For 16 crystals that contain gallium, the mean nearest-neighbour distance and density of states near the Fermi level listed here come from calculations with rev-vdW-DF2, carried out in VASP.

```
crystal,mean nearest-neighbour distance (Å),DOS within 0.2 eV of the Fermi level (states/eV per atom)
ZnGa2GeO6 (P-6m2),1.89,0.08
GaBiSb2Te6 (R3m),3.01,0.20
ScGaGe2Te5 (R3m),2.83,0.41
Ga3In2As2N3 (R3m),2.11,0.19
Ga3InSbN3 (P3m1),2.09,0.13
AlGaAsN (R3m),2.05,0.24
Ga2BiI (P-6m2),2.80,0.25
GaInTe2 (I4cm),2.86,0.09
Ga2Sn2S5 (P-3m1),2.62,0.18
ScGaB2N4 (P3m1),1.75,0.61
CsGaO2 (P4/mmm),2.22,0.22
ScGa2BN4 (P-6m2),1.84,0.20
Ga2Pb2S5 (P-3m1),2.65,0.07
Ga2Ge2Te5 (R3m),2.81,0.30
GaGe2BiTe5 (P3m1),2.95,0.41
Ga2TeI2O (Pmm2),2.55,0.15
```

Comparing the density of states near the Fermi level with the mean nearest-neighbour distance reveals no obvious pattern among these crystals. The mean nearest-neighbour distance spans a range from 1.75 Å for ScGaB2N4 up to 3.01 Å for GaBiSb2Te6.